### Exercise on films that contain manganese: maximum atomic spin moment and density of states near the Fermi level

Using the unnamed code at the r2SCAN level, we computed the maximum atomic spin moment and density of states near the Fermi level of 17 films that contain manganese. The table collects these results. Before the calculations, all structures were relaxed with a different method, PBEsol.

| crystal | crystal structure | film | max. spin moment of an atom (μB) | DOS within 0.2 eV of the Fermi level (states/eV per atom) |
|---|---|---|---|---|
| NbMnSi2(001) | P2_1 | 14.3 Å | 2.32 | 0.51 |
| MnSi(001) | P2_13 | 4.5 Å | 3.03 | 0.44 |
| MnSe2(001) | Pa-3 | 11.6 Å | 3.56 | 0.38 |
| MnW(010) | Cmm2 | 8.5 Å | 3.06 | 0.84 |
| Mn3Sn(0001) | P6_3/mmc | 8.5 Å | 3.52 | 0.91 |
| Mn5Pd3Pt2Ge5(10-10) | – | 10 Å, Pt at the surface | 3.98 | 0.33 |
| MnFe2Co(110) | P4/mmm | 3.9 Å | 3.55 | 0.91 |
| MnCo3Ru2(001) | – | 12 Å, Mn at the surface | 3.62 | 1.03 |
| MnGaCo2(110) | Heusler | 8.0 Å | 3.47 | 0.77 |
| BaMn2P2(101) | – | 11 Å, P at the surface | 3.02 | 0.49 |
| YMnSi(100) | P4/nmm | 9.7 Å | 2.87 | 0.63 |
| MnAlGaCo(110) | – | 8 Å, Ga at the surface | 3.51 | 0.46 |
| ScMnNi2P2(010) | Pmc2_1 | 13.7 Å | 3.53 | 0.54 |
| Mn5Fe3Os2B10(100) | – | 7 Å, Os at the surface | 2.91 | 0.46 |
| MnPdGe(10-10) | – | 10 Å, Pd at the surface | 3.92 | 0.32 |
| Mn2IrGe(110) | F-43m | 4.1 Å | 4.03 | 0.66 |
| MnCoTeC(100) | Pmn2_1 | 8.8 Å | 2.47 | 0.42 |

Knowing the density of states near the Fermi level of a crystal here tells us little about its maximum atomic spin moment.